Mean nearest-neighbour distance and minimum direct gap of crystals that contain oxygen from calculation

The following table summarizes the mean nearest-neighbour distance and minimum direct gap calculated for 9 crystals that contain oxygen, where every calculation used LDA in Quantum ESPRESSO.

```
crystal    structure  mean nearest-neighbour distance (Å)  minimum direct gap (eV)
SrZrSO2       P4/mmm                                 2.32                    2.303
BaZr2PbO6     P4/mmm                                 2.23                    3.505
CaHfO2F2         R3m                                 2.12                    5.599
HfTiPb2O6     P4/mmm                                 2.12                    1.592
SnO2          P3_221                                 1.95                    1.490
NbAlO4          Cmmm                                 1.92                    1.403
LaVO4       I4_1/amd                                 1.82                    3.061
TiGeO4        P6_3mc                                 1.73                    4.510
HfSiO4            C2                                 1.68                    4.764
```

Among the crystals in the table, CaHfO2F2 has the largest minimum direct gap (5.599 eV), whereas NbAlO4 has the smallest (1.403 eV). Within this table, the minimum direct gap and the mean nearest-neighbour distance show no clear relation to each other. It should be kept in mind that calculations of this kind leave open whether every one of these crystals can be made, as some exist only on paper.